The band gap and lattice parameter a of crystals of space group P3m1 that contain chlorine

None of the numbers below were measured. The band gap and lattice parameter a of these 6 crystals of space group P3m1 that contain chlorine were calculated with LDA in VASP 6.6.1.

| crystal | band gap (eV) | a (Å) |
|---|---|---|
| CuSbPCl | 0.428 | 3.699 |
| TiAsCl | 0.394 | 3.412 |
| Cu5AgCl6 | 0.367 | 3.674 |
| Zn2PCl | 0.000 | 3.893 |
| MgCdAsCl | 0.000 | 4.380 |
| ZnCdAsCl | 0.000 | 4.088 |

Crystals with a larger band gap tend to have a smaller lattice parameter a, though not in every case. The trend does not hold for CuSbPCl and TiAsCl. With 0.428 eV against 0.394 eV, CuSbPCl is the one whose band gap is larger, but its lattice parameter a is larger (3.699 Å against 3.412 Å).